**Computed values for crystals of space group Im-3m that contain gold: lattice parameter a and formation energy**

For 7 crystals of space group Im-3m that contain gold, we collect here the lattice parameter a and formation energy as calculated with PBE using the unnamed code.

| crystal | a (Å) | formation energy (eV/atom) |
|---|---|---|
| Au5W3 | 6.5021 | 0.727 |
| Au3W5 | 6.4359 | 0.639 |
| Au7W | 6.5634 | 0.398 |
| Au7Mo | 6.6176 | 0.267 |
| TaAu7 | 6.6030 | 0.217 |
| FeAu7 | 6.5383 | 0.127 |
| Y3ScAu4 | 7.1200 | -0.843 |

The formation energy and the lattice parameter a tend to run counter to each other, with a higher formation energy generally accompanied by a smaller lattice parameter a. Au7Mo does not fit this tendency: its formation energy is higher than that of FeAu7 (0.267 eV/atom against 0.127 eV/atom), yet its lattice parameter a is larger (6.6176 Å against 6.5383 Å). Among these crystals, Au5W3 has the highest formation energy at 0.727 eV/atom, while Y3ScAu4 has the lowest at -0.843 eV/atom.